## Table of maximum atomic spin moment, density of states near the Fermi level and work function: films that contain iron

For 17 films that contain iron, the maximum atomic spin moment, density of states near the Fermi level and work function were calculated with PBE, using SIESTA. The values are collected below. The crystal structures were relaxed beforehand with PBEsol, a different method from the one used for these values.

```
crystal	crystal structure	film	max. spin moment of an atom (μB)	DOS within 0.2 eV of the Fermi level (states/eV per atom)	work function (eV)
Fe2NiPt(110)	Pmmm	4.2 Å	3.0	1.1	4.769
FeNi(101)	P4/mmm	12.1 Å	2.8	0.8	4.749
Fe3Co2Ni5B10(010)	–	7 Å, Co at the surface	1.1	0.5	4.685
Fe2Ni(10-11)	CdI2 type	5.9 Å	2.8	1.1	4.662
FeCo(110)	CsCl type	15.8 Å	2.9	0.6	4.569
Fe3Ni3Ge2(111)	–	8 Å, Ni at the surface	2.2	1.1	4.552
FeNiB2(010)	–	7 Å, Fe at the surface	2.2	0.5	4.466
Fe3Ge(111)	Cu3Au type	8.3 Å	2.3	0.7	4.429
Fe2Ni3(001)	–	9 Å, Fe at the surface	2.8	1.2	4.388
Fe2CoPd(110)	P4/mmm	3.8 Å	3.0	0.9	4.355
AlFe2Co(110)	P4/mmm	3.8 Å	2.5	0.8	4.325
Fe3Sn(0001)	P6_3/mmc	8.5 Å	2.5	0.8	4.307
FeCo2Ni2(100)	C2/m	14.2 Å	2.7	1.1	4.214
FePd(11-20)	R-3m	8.0 Å	3.1	0.8	4.205
RbFe2As2(101)	I4/mmm	3.6 Å	2.3	0.7	3.943
FeMoSi2(100)	P2_1	9.3 Å	1.8	0.8	3.645
Fe2CoO3(001)	I4/mmm	6.3 Å	3.7	0.8	3.393
```

Knowing the work function of a crystal in this set says little about its maximum atomic spin moment. Taking only the 8 crystals that contain nickel, the mean work function comes to 4.561 eV, against 4.130 eV for the remaining ones.